In this experiment 7 sheets that contain zirconium were calculated with HSE06 in VASP, and their electron affinity, ionisation energy and band gap are set out below. Geometries were taken from a prior relaxation with PBE+D3(BJ).

\begin{tabular}{lrrrr}
\hline
crystal & form & electron affinity (eV) & ionisation energy (eV) & band gap (eV) \\
\hline
ZrBrN & turned 180°, Br over N & 4.31 & 6.838 & 2.5 \\
ZrHfS4 & single layer & 5.03 & 6.939 & 1.9 \\
ZrHf3Se8 & single layer & 4.85 & 5.995 & 1.1 \\
ZrHf2Se6 & 2 layers & 4.94 & 5.944 & 1.0 \\
ZrGeTe4 & 2 layers & 4.00 & 4.976 & 1.0 \\
ZrHfSe4 & 2 layers & 4.98 & 5.945 & 1.0 \\
ZrSe2 & 3 layers & 5.08 & 5.962 & 0.9 \\
\hline
\end{tabular}

The ionisation energy and the band gap broadly go together: crystals whose ionisation energy is higher mostly have a larger band gap. The tendency fails for ZrSe2 relative to ZrHf2Se6: the ionisation energy is higher for ZrSe2 (5.962 eV, as against 5.944 eV), whereas the band gap is smaller (0.9 eV, as against 1.0 eV). The ionisation energy ranges from 4.976 eV for ZrGeTe4 to 6.939 eV for ZrHfS4.